**Computed Poisson's ratio, elastic constant C12 and Young's modulus for crystals of space group R3m**

I calculated the Poisson's ratio, elastic constant C12 and Young's modulus of 12 crystals of space group R3m with GFN1-xTB in tblite 0.8.0 and list the results in the table below.

```
crystal      Poisson's ratio  C12 (GPa)  Young's modulus (GPa)
BN                    0.2402     238.75                    196
B4AsP3                0.1750      72.64                    314
Si7Ge3                0.2747      52.82                    109
AlIn4P5               0.3257      50.81                     70
In5AsP4               0.3428      49.74                     61
Al2GaIn2P5            0.3027      48.78                     82
Al7As5P2              0.3040      47.67                     80
In4AsP2N              0.3794      46.97                     44
Al4Ga3As3P4           0.2769      43.55                     89
AlGa4SbAs4            0.3078      42.74                     66
Ga5As2P3              0.2663      40.80                     90
Ga7As5P2              0.2703      38.56                     82
```

As a rule, though not without exceptions, the crystals with a higher Poisson's ratio are those whose Young's modulus is lower. Compare Al4Ga3As3P4 and Ga7As5P2. The Poisson's ratio of Al4Ga3As3P4 is higher (0.2769 against 0.2703), but its Young's modulus is higher (89 GPa against 82 GPa), contrary to the tendency. The 4 crystals that contain indium have a mean Poisson's ratio of 0.3377, against 0.2644 for the rest. I find the highest Poisson's ratio for In4AsP2N and the lowest for B4AsP3, at 0.3794 and 0.1750 respectively.